**Calculated formation energy, mean nearest-neighbour distance and density for crystals of four elements**

This table covers 14 crystals of four elements. Their formation energy, mean nearest-neighbour distance and density come from PET-OMAD-S calculations run in UPET 0.3.1. No calculation enters the mean atomic mass, which the formula alone fixes.

| crystal | structure | formation energy (eV/atom) | mean nearest-neighbour distance (Å) | density (g/cm³) | mean atomic mass (u) |
|---|---|---|---|---|---|
| AlB5Sb2N4 | Cm | −0.3473 | 1.63 | 3.860 | 32 |
| ScGa2InN4 | P4mm | −0.5168 | 2.06 | 6.831 | 44 |
| Al3SbPN | Cm | −0.4964 | 2.12 | 3.739 | 41 |
| YSc3Ga3N7 | R3m | −1.1841 | 2.20 | 5.812 | 38 |
| HfTaCN | R3m | −1.2737 | 2.21 | 14.250 | 96 |
| ZnGaPS | R3m | −0.5960 | 2.33 | 4.169 | 50 |
| Ag6SbPS6 | R3 | −0.1106 | 2.36 | 5.677 | 71 |
| Zn8Te4SeS3 | I-4m2 | −0.5455 | 2.43 | 5.269 | 76 |
| AlGa2Sb2As | P3m1 | −0.1791 | 2.55 | 5.031 | 81 |
| Cd4SnSeS4 | I-4m2 | −0.5021 | 2.57 | 4.779 | 78 |
| Ag2PbPBr | Cmmm | 0.0861 | 2.57 | 7.378 | 107 |
| NbWMo2Ge8 | Pmmm | −0.2231 | 2.68 | 9.617 | 87 |
| ZnCdHg2Te4 | Cm | −0.2519 | 2.74 | 6.896 | 136 |
| Ag3AuPb3Sb | Pmm2 | 0.0807 | 2.93 | 11.252 | 158 |

The mean nearest-neighbour distance ranges from 1.63 Å for AlB5Sb2N4 to 2.93 Å for Ag3AuPb3Sb. Crystals with a larger mean nearest-neighbour distance mostly have a higher mean atomic mass as well. Zn8Te4SeS3 and HfTaCN run against this tendency: Zn8Te4SeS3 has the larger mean nearest-neighbour distance (2.43 Å against 2.21 Å), yet its mean atomic mass is lower, 76 u against 96 u. The comparison of YSc3Ga3N7 with ScGa2InN4 gives one more exception. Although YSc3Ga3N7 has the larger mean nearest-neighbour distance (2.20 Å against 2.06 Å), its mean atomic mass is lower than that of ScGa2InN4 (38 u against 44 u). For YSc3Ga3N7, the mean nearest-neighbour distance is 2.20 Å and the mean atomic mass 38 u. For HfTaCN, these are 2.21 Å and 96 u, close in the first but not in the second.